This page collects the band gaps of 10 crystals of three elements, as calculated with TPSS in VASP 6.6.1. For the structures, we used geometries relaxed with HSE06. No calculation is needed for the mean atomic mass, which is fixed by the chemical formula.

\begin{tabular}{lrrr}
\hline
crystal & structure & mean atomic mass (u) & band gap (eV) \\
\hline
AlAuS2 & P3m1 & 72 & 1.251 \\
YScO3 & Pmn2\_1 & 36 & 2.279 \\
ScInO3 & Pmn2\_1 & 42 & 2.481 \\
ZrGeO4 & I4\_1/a & 38 & 4.213 \\
ScTiO3 & Pmn2\_1 & 28 & 0.227 \\
ScGaO3 & Pmn2\_1 & 33 & 3.154 \\
CoSnO3 & R-3 & 45 & 0.493 \\
LaNbO4 & C2/c & 49 & 4.047 \\
Si6GeC5 & P31m & 25 & 1.485 \\
Pb2TeS & R-3m & 144 & 0.564 \\
\hline
\end{tabular}

Knowing the mean atomic mass of a crystal in this table tells one little about its band gap. Of the crystals in the table, 7 contain oxygen. Their mean band gap is 2.413 eV, while that of the others is 1.100 eV. The band gap is largest for ZrGeO4 and smallest for ScTiO3, at 4.213 eV and 0.227 eV respectively.